The following table holds calculated density, mean nearest-neighbour distance and Poisson's ratio for 16 crystals of space group Pm. The calculations used PET-OMat-S+D3(BJ) and were run in UPET 0.3.1. Unlike the other columns, the mean atomic mass is taken from the formula, not from the calculations.

| crystal | density (g/cm³) | mean nearest-neighbour distance (Å) | mean atomic mass (u) | Poisson's ratio |
|---|---|---|---|---|
| BiSbTe2Se | 7.1 | 2.9613 | 133 | 0.2888 |
| Sc2BiSbTe6 | 6.5 | 2.9229 | 119 | 0.2530 |
| In4TeSe2S | 5.3 | 2.6432 | 97 | 0.2818 |
| ZrSn3Se5S3 | 5.3 | 2.6296 | 78 | 0.2788 |
| HfSn3Se5S3 | 5.8 | 2.6263 | 85 | 0.2751 |
| W3MoTe4Se4 | 9.1 | 2.5951 | 123 | 0.2497 |
| W3MoTe2Se6 | 9.0 | 2.5640 | 115 | 0.2424 |
| Al2GaInSb2As2 | 4.8 | 2.5541 | 79 | 0.2835 |
| AlGaInSbAs2 | 5.0 | 2.5290 | 81 | 0.2803 |
| Ga2In2Sb2AsP | 5.3 | 2.5149 | 90 | 0.2932 |
| Zn2TeSe | 5.5 | 2.4996 | 84 | 0.3052 |
| W3MoTe2Se3S3 | 8.4 | 2.4914 | 103 | 0.2466 |
| HfPtSe2S2 | 7.8 | 2.4828 | 99 | 0.2642 |
| Nb3Al3N8 | 4.1 | 1.9028 | 34 | 0.3570 |
| SiGeSnN4 | 5.1 | 1.8316 | 39 | 0.2809 |
| Si5GeN8 | 3.6 | 1.7400 | 23 | 0.2950 |

- As a tendency, the Poisson's ratio is lower in those crystals whose density is higher.
- BiSbTe2Se and ZrSn3Se5S3 go against this tendency: BiSbTe2Se has the higher density of the two (7.1 g/cm³ against 5.3 g/cm³), yet its Poisson's ratio, 0.2888, is higher than that of ZrSn3Se5S3, 0.2788.
- The tendency also fails for Zn2TeSe and AlGaInSbAs2. Of the two, Zn2TeSe has the higher density, at 5.5 g/cm³ against 5.0 g/cm³, while its Poisson's ratio (0.3052) is higher than that of AlGaInSbAs2 (0.2803).
- A mean Poisson's ratio of 0.2462 is found for the 3 crystals that contain molybdenum, compared with 0.2874 for the rest.